## Crystals that contain oxygen, calculated formation energy and minimum direct gap

Below are formation energy and minimum direct gap of 7 crystals that contain oxygen. We calculated them with the unnamed code at the HSE06 level.

| crystal | structure | formation energy (eV/atom) | minimum direct gap (eV) |
|---|---|---|---|
| Ge2Sb2O | Cmc2_1 | -0.24 | 0.684 |
| TeO2 | P2_12_12_1 | -0.94 | 4.584 |
| BaSrGe2O6 | Fm-3m | -2.19 | 1.516 |
| Ba2ZnWO6 | Fm-3m | -2.50 | 4.637 |
| Sr2ZnWO6 | I4/m | -2.50 | 4.805 |
| NaNbO3 | P4mm | -2.57 | 4.071 |
| Sr3CaO4 | Pm-3m | -2.79 | 4.862 |

The formation energy ranges from -2.79 eV/atom for Sr3CaO4 to -0.24 eV/atom for Ge2Sb2O. In this table, the minimum direct gap tends to drop as the formation energy rises. Ba2ZnWO6 and NaNbO3 go against this tendency. Ba2ZnWO6 has the higher formation energy (-2.50 eV/atom against -2.57 eV/atom), but its minimum direct gap is larger (4.637 eV against 4.071 eV). The mean formation energy is -2.49 eV/atom for the 3 crystals that contain strontium. It is -1.56 eV/atom for all other entries.